For 11 crystals of space group R-3m I calculated the formation energy, mean nearest-neighbour distance and density with RPBE, running the calculations in SIESTA 5.4.2. The results are in the table that follows. The mean atomic mass is not a result of the calculations. It follows from the formula.

\begin{tabular}{lrrrr}
\hline
crystal & formation energy (eV/atom) & mean nearest-neighbour distance (Å) & density (g/cm³) & mean atomic mass (u) \\
\hline
Zr3Hf2O10 & -3.2441 & 2.2208 & 7.718 & 53 \\
BaPbCl2F2 & -2.4116 & 2.8706 & 4.406 & 76 \\
Hf2Sn3O10 & -1.9826 & 2.2229 & 8.286 & 58 \\
Mg2AlIn3S8 & -0.8849 & 2.5315 & 3.489 & 48 \\
Nb7Pt6 & -0.4763 & 2.7066 & 13.409 & 140 \\
Ni3Sn2S2 & -0.2741 & 2.3811 & 6.444 & 68 \\
Ta7Co6 & -0.2299 & 2.5779 & 14.087 & 125 \\
Nb7Ni6 & -0.2066 & 2.5859 & 8.635 & 77 \\
Nb7Co6 & -0.1585 & 2.5666 & 8.775 & 77 \\
CdAu4 & -0.0322 & 2.9840 & 15.520 & 180 \\
Nb7Cu6 & 0.0412 & 2.6070 & 8.452 & 79 \\
\hline
\end{tabular}

The density ranges from 3.489 g/cm³ for Mg2AlIn3S8 to 15.520 g/cm³ for CdAu4. As a tendency, the density and the mean atomic mass rise together in this table. The tendency does not hold for Zr3Hf2O10 and BaPbCl2F2. The density of Zr3Hf2O10 is 7.718 g/cm³ and that of BaPbCl2F2 is 4.406 g/cm³, but the mean atomic mass of Zr3Hf2O10, 53 u, is lower than the 76 u of BaPbCl2F2. I find BaPbCl2F2 less dense than Zr3Hf2O10 even though its atoms are heavier. Each atom occupies 28.48 Å³, against 11.34 Å³ in Zr3Hf2O10, and this outweighs the extra mass.

RPBE usually gives volumes slightly larger than measured, and so densities slightly too low.